**Density of states near the Fermi level and mean nearest-neighbour distance for a set of crystals of space group Imma**

Calculations with PBE in CP2K provided the density of states near the Fermi level and mean nearest-neighbour distance of 10 crystals of space group Imma, which are summarized in the table below. The mean atomic mass requires no calculation of the crystal. It is obtained from the formula alone.

| crystal | DOS within 0.2 eV of the Fermi level (states/eV per atom) | mean atomic mass (u) | mean nearest-neighbour distance (Å) |
|---|---|---|---|
| TiVMn | 0.6 | 51.25 | 2.55 |
| NbVMn | 0.9 | 66.26 | 2.59 |
| ScFePd | 0.8 | 69.07 | 2.66 |
| HfVMn | 0.7 | 94.79 | 2.63 |
| AlW | 0.6 | 105.41 | 2.68 |
| SrNiPt | 0.9 | 113.80 | 2.84 |
| SrCuPt | 0.3 | 115.42 | 2.88 |
| SrPtRu | 0.8 | 127.92 | 2.83 |
| WMo | 0.5 | 139.90 | 2.75 |
| TaW | 0.7 | 182.39 | 2.77 |

The largest mean nearest-neighbour distance in the table belongs to SrCuPt, at 2.88 Å, and the smallest to TiVMn, at 2.55 Å. There is a general tendency for the mean nearest-neighbour distance to be larger in crystals whose mean atomic mass is higher. Against this trend, WMo has a higher mean atomic mass than SrNiPt (139.90 u versus 113.80 u), and still the mean nearest-neighbour distance of WMo is smaller: 2.75 Å against 2.84 Å.